## Shear modulus, lattice parameter a and elastic constant C33 computed for crystals of space group I-4m2

Listed below are shear modulus, lattice parameter a and elastic constant C33 for 9 crystals of space group I-4m2. None of the values is measured, since all come from WC calculations in SIESTA 5.4.2.

| crystal | shear modulus (GPa) | a (Å) | C33 (GPa) |
|---|---|---|---|
| Cd3TeS2 | 14.3 | 4.30 | 62.38 |
| Hg3TeS2 | 14.1 | 4.36 | 63.96 |
| MgZn2Se3 | 19.4 | 4.09 | 73.45 |
| In3SbP2 | 25.9 | 4.35 | 79.93 |
| AlGa2Sb3 | 30.6 | 4.36 | 81.61 |
| Zn3TeS2 | 25.1 | 4.00 | 83.92 |
| AlGa2As3 | 41.2 | 4.03 | 108.37 |
| SrGaCuP2 | 20.9 | 3.85 | 115.15 |
| HfGeO4 | 53.8 | 3.83 | 234.47 |

The shear modulus ranges from 14.1 GPa for Hg3TeS2 to 53.8 GPa for HfGeO4. In most cases, a higher elastic constant C33 goes with a higher shear modulus. One exception concerns SrGaCuP2 and AlGa2Sb3. Of the two, SrGaCuP2 has the higher elastic constant C33, at 115.15 GPa compared with 81.61 GPa. Its shear modulus of 20.9 GPa is nevertheless lower than the 30.6 GPa found for AlGa2Sb3.